For 11 crystals that contain silver we calculated the maximum zone-centre phonon frequency without LO shift and Young's modulus with PBEsol in the unnamed plane-wave code, and the results are gathered in the table below. The mean atomic mass is not a result of the calculations but follows directly from the chemical formula.

```
crystal,structure,"max. phonon at Γ, no LO shift (cm⁻¹)",mean atomic mass (u),Young's modulus (GPa)
MgAg2SnSe4,I-42m,273.81,84.3,35
In2AgBiSe2,I-4m2,185.95,117.4,36
In2Ag2TeSe3,C2,200.03,101.2,39
LiTa2AgSe6,R3,297.83,95.1,50
SrCd2Ag,P4/mmm,117.98,105.1,52
LiTa2AgTe6,C2/m,445.54,124.2,73
BaMgAgGe2,I-4m2,249.89,83.0,96
Ag2PtIr,P4/mmm,191.70,150.8,139
ZnNiAg2,P4/mmm,214.53,85.0,143
TiAlAg,I4mm,307.93,60.9,160
NiAgIr2,P4/mmm,239.30,137.8,256
```

NiAgIr2 shows the highest Young's modulus in this set, 256 GPa, and MgAg2SnSe4 the lowest, 35 GPa. In this table the maximum zone-centre phonon frequency without LO shift and the Young's modulus show no clear relation to each other. Splitting the table helps here: the 4 crystals that contain selenium reach a mean Young's modulus of 40 GPa, and the remaining ones 131 GPa.